The calculated formation energy and elastic constant C11 of a set of crystals of space group P3m1

Here are 11 crystals of space group P3m1, each with its formation energy and elastic constant C11 as calculated using PET-MAD-S 1.6 in UPET.

| crystal | formation energy (eV/atom) | C11 (GPa) |
|---|---|---|
| Al2Ga3InN6 | -0.85 | 325 |
| Ru2Mo2P3C | -0.22 | 310 |
| ScGaAsN | -1.05 | 172 |
| InBAsP | 0.03 | 136 |
| Al3B3Sb5P | 0.10 | 128 |
| AgAuPdSn2 | -0.10 | 92 |
| In3Sb2P | -0.23 | 80 |
| MgZn2Te2Se | -0.81 | 75 |
| Mg2Hg4Se3S3 | -0.65 | 71 |
| Ca2AsCl | -1.90 | 62 |
| SiSn2Pb5 | 0.24 | 56 |

There is no obvious pattern linking the elastic constant C11 to the formation energy in this set. No crystal in the table has an elastic constant C11 above that of Al2Ga3InN6, which comes to 325 GPa, and none falls below that of SiSn2Pb5, at 56 GPa.